Each of the 16 films with (010) faces in the table was calculated with PBE+D3 using SIESTA 5.4.2, and the columns give their electron affinity, minimum direct gap and ionisation energy. The atomic positions and cell shapes had already been relaxed with PBEsol before the present calculations.

\begin{tabular}{lrrrrr}
\hline
crystal & crystal structure & film & electron affinity (eV) & minimum direct gap (eV) & ionisation energy (eV) \\
\hline
Al2GaInSb4(010) & Cm & 8.8 Å & 3.82 & 1.101 & 4.6 \\
Ga5InP6(010) & Cm & 17.5 Å & 4.19 & 1.465 & 5.2 \\
Mg4CdO5(010) & Immm & 8.7 Å & 2.49 & 2.308 & 4.8 \\
MgZn3SeS3(010) & Cm & 3.9 Å & 2.81 & 3.562 & 6.4 \\
MgGeN2(010) & Pna2\_1 & 6.6 Å & 3.14 & 2.187 & 5.2 \\
AlIn2SbAs2(010) & Imm2 & 8.6 Å & 3.79 & 0.877 & 4.6 \\
MgZn2Cd2Te5(010) & Imm2 & 4.5 Å & 2.90 & 2.424 & 5.3 \\
Si2GeN4(010) & P2\_1/m & 7.4 Å & 4.68 & 1.017 & 5.7 \\
Al2Ga3As5(010) & Cm & 8.1 Å & 3.93 & 1.364 & 5.0 \\
GaIn2As2P(010) & Imm2 & 6.2 Å & 4.58 & 0.819 & 4.7 \\
SiO2(010) & Cc & 4.4 Å & 2.72 & 5.596 & 8.3 \\
SbPO4(010) & P2\_1/m & 18.2 Å & 3.19 & 3.723 & 6.8 \\
LaBO3(010) & Pnma & 7.6 Å & 2.48 & 3.671 & 6.1 \\
Rb2S(010) & Pnma & 10.1 Å & 0.36 & 1.947 & 2.3 \\
Li2ZnGeO4(010) & C2/m & 7.3 Å & 3.41 & 2.430 & 5.8 \\
Na2Ag3Cl5(010) & C2/m & 7.9 Å & 2.90 & 2.214 & 5.1 \\
\hline
\end{tabular}

The minimum direct gap and the electron affinity run roughly against each other: a larger minimum direct gap usually comes with a smaller electron affinity. SbPO4(010) and Rb2S(010) show that the rule can fail. The minimum direct gap is larger for SbPO4(010) (3.723 eV) than for Rb2S(010) (1.947 eV), whereas the electron affinity is larger for SbPO4(010) (3.19 eV) than for Rb2S(010) (0.36 eV). The electron affinity ranges from 0.36 eV for Rb2S(010) to 4.68 eV for Si2GeN4(010).